Density of states near the Fermi level, net spin moment per atom and work function of films that contain chromium

Calculations with revPBE in SIESTA 5.4.2 give the density of states near the Fermi level, net spin moment per atom and work function shown here. The set holds 6 films that contain chromium. Each crystal structure was first relaxed with PBEsol, then used in these calculations.

\begin{tabular}{lrrrrr}
\hline
crystal & crystal structure & film & DOS within 0.2 eV of the Fermi level (states/eV per atom) & net moment per atom (μB) & work function (eV) \\
\hline
CrTe(10-10) & NiAs type & 3.5 Å & 0.31 & 2.00 & 4.3 \\
CrNi3(100) & I4/mmm & 3.5 Å & 1.38 & 0.63 & 4.3 \\
Mn2CrFeAs4(010) & – & 12 Å, Fe at the surface & 0.67 & 0.94 & 3.4 \\
MnCrAs2(010) & – & 12 Å, Cr at the surface & 0.66 & 1.00 & 3.3 \\
VMn2CrAs4(010) & – & 12 Å, V at the surface & 0.85 & 0.90 & 3.0 \\
Mn2CrMoAs4(010) & – & 12 Å, Mo at the surface & 0.75 & 0.72 & 2.9 \\
\hline
\end{tabular}

- There is a tendency here. Crystals with a higher density of states near the Fermi level mostly show a smaller net spin moment per atom.
- Not every crystal fits. VMn2CrAs4(010) has a higher density of states near the Fermi level than Mn2CrMoAs4(010) (0.85 states/eV per atom against 0.75 states/eV per atom), but a larger net spin moment per atom (0.90 μB against 0.72 μB).
- At the top of the range is CrNi3(100), with the highest density of states near the Fermi level: 1.38 states/eV per atom. At the bottom is CrTe(10-10), with 0.31 states/eV per atom.